We calculated the shear modulus, bulk modulus, elastic constant C11 and elastic constant C33 of 9 crystals that contain lithium with LDA. The calculations were run in VASP. The results are in the table.

```
crystal    structure  shear modulus (GPa)  bulk modulus (GPa)  C11 (GPa)  C33 (GPa)
BaLi5         P6/mmm                  4.2                  13       20.8      18.20
Li5Br2Cl3       R-3m                 24.9                  38       71.3      70.98
Li5AlTeN2     P4/mmm                 29.6                  48       82.1     169.81
LiAlTe2         R-3m                 30.7                  42      103.9      61.65
Li5ScTeN2     P4/mmm                 35.6                  57      105.8     159.51
LiBiF4          R-3m                 21.0                  58      123.6      47.45
LiAlSe2         R-3m                 41.9                  57      142.7      87.65
Li2ZrMoO6        R-3                 81.8                 145      250.8     252.56
LiTaO2      P6_3/mmc                122.0                 184      503.6     270.78
```

LiTaO2 has the highest bulk modulus in the table, at 184 GPa. BaLi5 has the lowest bulk modulus, at 13 GPa. There is a trend in the table. Crystals with a higher bulk modulus tend to have a higher elastic constant C11. Li5AlTeN2 and LiAlTe2 go against this trend. The bulk modulus of Li5AlTeN2 is higher (48 GPa against 42 GPa). But its elastic constant C11 is lower (82.1 GPa against 103.9 GPa).